## Calculated maximum atomic spin moment and maximum gap near the Fermi level of point defects in crystals that contain oxygen

The table below lists the maximum atomic spin moment and maximum gap near the Fermi level of 8 point defects in crystals that contain oxygen, as calculated with HSEsol in VASP. Before these calculations, the structures were relaxed with PBEsol.

```
crystal	crystal structure	defect	max. spin moment of an atom (μB)	max. gap near the Fermi level (eV)
ZrHf3O8	Amm2	La-doped, cell of 24 atoms	0.52	4.3
Li2SiO3	Cmc2_1	Si vacancy, cell of 35 atoms	0.80	4.2
BaSr4O5	Immm	O vacancy (site 3 of 3), cell of 29 atoms	0.00	2.9
ZnWO4	P2/c	W vacancy, cell of 23 atoms	1.09	1.3
YNbO4	P2/c	Y vacancy, cell of 23 atoms	0.48	2.0
InCuO2	P6_3/mmc	Cu vacancy, cell of 31 atoms	0.20	1.4
GeO2	Pbcn	Ag-doped, cell of 24 atoms	0.35	1.3
HfO2	Pca2_1	25% Nb	0.83	3.1
```

Ordering the crystals by maximum atomic spin moment does not bring any evident order to their maximum gap near the Fermi level. Looking down the column for maximum atomic spin moment, we find the largest value for the W vacancy in ZnWO4 (1.09 μB) and the smallest for the O vacancy in BaSr4O5 (0.00 μB).